### Crystals of four elements, calculated maximum atomic spin moment, density of states near the Fermi level and formation energy

For 6 crystals of four elements, the maximum atomic spin moment, density of states near the Fermi level and formation energy were calculated with PBEsol. The calculations were run in the unnamed code, and the results are collected in the table.

| crystal | max. spin moment of an atom (μB) | DOS within 0.2 eV of the Fermi level (states/eV per atom) | formation energy (eV/atom) |
|---|---|---|---|
| Mn3In2Re3C2 (P4mm) | 2.0 | 0.953 | 0.221 |
| In2Co3Ni3C2 (P-4m2) | 0.1 | 0.796 | -0.069 |
| TiCrCN (R3m) | 1.4 | 0.757 | -0.823 |
| Ta2Cr3CN4 (Amm2) | 0.2 | 0.451 | -0.717 |
| CdCu2SnO4 (P-3m1) | 0.2 | 0.434 | -0.797 |
| MgCd2CoO4 (P3m1) | 2.4 | 0.252 | -1.264 |

In general, the density of states near the Fermi level is higher where the formation energy is higher. Ta2Cr3CN4 and TiCrCN go against this. Although the formation energy of Ta2Cr3CN4 (-0.717 eV/atom) is higher than that of TiCrCN (-0.823 eV/atom), a lower density of states near the Fermi level is obtained for Ta2Cr3CN4: 0.451 states/eV per atom against 0.757 states/eV per atom. Among the listed crystals, the formation energy is highest for Mn3In2Re3C2, at 0.221 eV/atom, and lowest for MgCd2CoO4, at -1.264 eV/atom.